The table below lists the Young's modulus, elastic constant C44 and density of 14 crystals of space group P6_3mc, all calculated with PET-MAD-S 1.6 in UPET 0.3.1.

| crystal | Young's modulus (GPa) | C44 (GPa) | density (g/cm³) |
|---|---|---|---|
| K6HgTe4 | 17.75 | 7.9 | 3.56 |
| LaTeF | 53.41 | 10.1 | 5.61 |
| KSnBi | 31.47 | 13.8 | 5.28 |
| HgZnTe2 | 47.49 | 16.6 | 6.78 |
| ZnHgS2 | 54.92 | 18.2 | 6.04 |
| NaSnP | 63.94 | 24.0 | 3.79 |
| MgAuAs | 42.46 | 27.0 | 8.45 |
| VSbC2 | 152.21 | 37.5 | 5.87 |
| SiGe | 122.91 | 41.7 | 3.91 |
| ScAuC | 108.29 | 58.4 | 9.31 |
| SnC | 212.77 | 72.7 | 6.75 |
| GeSiC2 | 387.81 | 142.9 | 4.65 |
| Ti2TaSiC2 | 262.09 | 146.2 | 7.39 |
| Ti2WSiC2 | 296.13 | 171.5 | 7.70 |

On the whole, crystals with a higher Young's modulus also have a higher elastic constant C44, though the rule is not strict. The trend is not without exceptions. The Young's modulus of LaTeF is higher than that of MgAuAs, 53.41 GPa compared with 42.46 GPa, but the elastic constant C44 of LaTeF is lower: 10.1 GPa against 27.0 GPa. A further exception comes from VSbC2 and ScAuC. The Young's modulus of VSbC2 is higher, 152.21 GPa compared with 108.29 GPa, but its elastic constant C44 of 37.5 GPa is lower than the 58.4 GPa found for ScAuC. If the table is split in two, the 4 crystals that contain silicon average 267.24 GPa in Young's modulus, while the remaining ones average 78.47 GPa.